**Films with (11-20) faces: mean nearest-neighbour distance, electron affinity and band gap**

Listed here are 8 films with (11-20) faces together with their mean nearest-neighbour distance, electron affinity and band gap, each obtained from an r2SCAN calculation in the unnamed plane-wave code.

| crystal | crystal structure | film | mean nearest-neighbour distance (Å) | electron affinity (eV) | band gap (eV) |
|---|---|---|---|---|---|
| K2PtC2(11-20) | P-3m1 | 10.2 Å | 2.0280 | 1.443 | 0.770 |
| Al2GaP3(11-20) | P3m1 | 9.7 Å | 2.3393 | 4.490 | 1.342 |
| MgS2(11-20) | R-3m | 15.9 Å | 2.2412 | 3.929 | 1.400 |
| Li5NCl2(11-20) | R-3m | 5.4 Å | 2.0982 | 1.240 | 1.978 |
| MgZnO2(11-20) | P3m1 | 6.6 Å | 1.9042 | 3.158 | 2.750 |
| ZnS(11-20) | wurtzite | 7.7 Å | 2.2691 | 3.214 | 3.255 |
| GaInF6(11-20) | R-3 | 10.3 Å | 1.8832 | 5.950 | 4.193 |
| RbBrO3(11-20) | R3m | 12.3 Å | 1.9191 | 2.276 | 4.598 |

The electron affinity does not follow the band gap in any clear way here. GaInF6(11-20) shows the largest electron affinity in the table (5.950 eV), while the smallest belongs to Li5NCl2(11-20) (1.240 eV).